How crystals of space group I-4 compare in lattice parameter a, effective electron mass and effective hole mass

SIESTA 5.4.2 calculations at the optB88-vdW level supplied the lattice parameter a, effective electron mass and effective hole mass of the 7 crystals of space group I-4 collected here. Unlike the other columns, the mean atomic mass comes straight from the formula rather than from the calculations.

```json
[
  {"crystal": "Zn2AlPN4", "a (Å)": 4.4924, "electron mass (mₑ)": 0.3, "mean atomic mass (u)": 31, "hole mass (mₑ)": 1.17},
  {"crystal": "ScZn2PN4", "a (Å)": 4.5296, "electron mass (mₑ)": 0.5, "mean atomic mass (u)": 33, "hole mass (mₑ)": 1.40},
  {"crystal": "Zn2GaPN4", "a (Å)": 4.5274, "electron mass (mₑ)": 0.3, "mean atomic mass (u)": 36, "hole mass (mₑ)": 1.03},
  {"crystal": "Sr2SiGeN4", "a (Å)": 5.6243, "electron mass (mₑ)": 0.3, "mean atomic mass (u)": 41, "hole mass (mₑ)": 1.38},
  {"crystal": "Cd2SiGeN4", "a (Å)": 4.9258, "electron mass (mₑ)": 0.2, "mean atomic mass (u)": 48, "hole mass (mₑ)": 1.10},
  {"crystal": "AlAg2BS4", "a (Å)": 5.6700, "electron mass (mₑ)": 0.2, "mean atomic mass (u)": 48, "hole mass (mₑ)": 0.92},
  {"crystal": "Li2ZnSnSe4", "a (Å)": 5.9518, "electron mass (mₑ)": 0.2, "mean atomic mass (u)": 64, "hole mass (mₑ)": 0.43}
]
```

Li2ZnSnSe4 has the smallest effective hole mass in the set, 0.43 mₑ, while that of ScZn2PN4 is the largest, at 1.40 mₑ. Where the effective electron mass is larger, the effective hole mass is usually larger too. One pair that goes against it is Zn2GaPN4 and Cd2SiGeN4. Although Zn2GaPN4 has the larger effective electron mass, 0.3 mₑ compared with 0.2 mₑ, its effective hole mass of 1.03 mₑ is smaller than the 1.10 mₑ of Cd2SiGeN4.